### Results for films that contain hafnium: density of states near the Fermi level and work function

Below are density of states near the Fermi level and work function for 11 films that contain hafnium. All numbers come from our own PBEsol calculations in Quantum ESPRESSO.

```
crystal           crystal structure                     film  DOS within 0.2 eV of the Fermi level (states/eV per atom)  work function (eV)
Hf2Ni3Si4(110)                 Cmce                    7.2 Å                                                       0.49                4.49
HfTi3(0001)                       –   9 Å, Hf at the surface                                                       1.55                4.48
Zr2HfAl3Ni3(010)               Amm2                   17.7 Å                                                       0.58                3.78
HfTi2Si6(100)                     –   7 Å, Hf at the surface                                                       0.66                3.74
HfTiSi2(100)                      –   7 Å, Hf at the surface                                                       0.51                3.73
HfTiSi4(001)                      –   8 Å, Hf at the surface                                                       0.53                3.67
ZrHf2Ni3(010)                     –  15 Å, Zr at the surface                                                       0.74                3.65
Hf3TiAl4(110)                     –  12 Å, Ti at the surface                                                       1.03                3.55
Zr2HfTiN2(010)                 Amm2                   15.2 Å                                                       0.75                3.40
Hf4N3(100)                   I4/mmm                    6.7 Å                                                       0.53                2.81
ZrHfTi2N4(100)               I4/mmm                   11.0 Å                                                       0.40                2.48
```

The work function is largest for Hf2Ni3Si4(110) (4.49 eV) and smallest for ZrHfTi2N4(100) (2.48 eV). In this table the density of states near the Fermi level and the work function show no clear relation. Mean work function: 2.90 eV for the 3 crystals that contain nitrogen, 3.89 eV for all others.